### Crystals that contain sulfur: calculated density, formation energy and mean nearest-neighbour distance

We calculated the density, formation energy and mean nearest-neighbour distance of 20 crystals that contain sulfur at the PBE+D3(BJ) level with VASP. The values are listed in the table below. The mean atomic mass listed in the table is not a calculated quantity but follows directly from the chemical formula.

| crystal | structure | density (g/cm³) | formation energy (eV/atom) | mean nearest-neighbour distance (Å) | mean atomic mass (u) |
|---|---|---|---|---|---|
| BiSb3Te5S | Cm | 6.78 | -0.1202 | 2.99 | 124 |
| Bi2Sb6Te10SeS | Pm | 6.85 | -0.1856 | 3.00 | 127 |
| SiS2 | P6_3/mmc | 2.93 | -0.2543 | 2.35 | 31 |
| AlAsSe2S2 | P-4 | 3.45 | -0.3740 | 2.29 | 54 |
| InTlS3 | R3m | 6.14 | -0.3836 | 2.62 | 83 |
| NbBiSe2S2 | P3m1 | 6.54 | -0.4357 | 2.66 | 87 |
| VW3Te4S4 | P3m1 | 8.47 | -0.5015 | 2.51 | 103 |
| TaPt2Se2S4 | P-3m1 | 8.27 | -0.6091 | 2.45 | 95 |
| NbReSe2S2 | P3m1 | 7.33 | -0.6454 | 2.47 | 84 |
| WMoS4 | P2/m | 6.63 | -0.7088 | 2.42 | 68 |
| Ta2W2Se7S | P3m1 | 8.96 | -0.7156 | 2.54 | 110 |
| WMoSe2S2 | R3m | 7.50 | -0.7866 | 2.45 | 84 |
| NbW3Se2S6 | P3m1 | 7.55 | -0.8947 | 2.44 | 83 |
| VMoS4 | Pmmn | 4.55 | -0.9832 | 2.35 | 46 |
| ZrPtS4 | P3m1 | 5.63 | -1.0433 | 2.47 | 69 |
| HfTaSnS6 | P3m1 | 5.95 | -1.0888 | 2.52 | 75 |
| Ta4NiS8 | P-3m1 | 7.75 | -1.0976 | 2.44 | 80 |
| ZrSeS | P2/m | 4.83 | -1.4994 | 2.60 | 67 |
| MgSO | R3 | 3.02 | -1.5684 | 1.86 | 24 |
| ZrHf3Se2S6 | Cm | 6.06 | -1.5938 | 2.56 | 81 |

Bi2Sb6Te10SeS shows the largest mean nearest-neighbour distance of all entries, 3.00 Å. At the other end of the range lies MgSO, with 1.86 Å. The mean nearest-neighbour distance and the mean atomic mass are positively correlated in this set, in that a larger mean nearest-neighbour distance usually goes together with a higher mean atomic mass. ZrSeS and TaPt2Se2S4 depart from this trend: ZrSeS has the larger mean nearest-neighbour distance (2.60 Å against 2.45 Å), yet its mean atomic mass is lower (67 u against 95 u).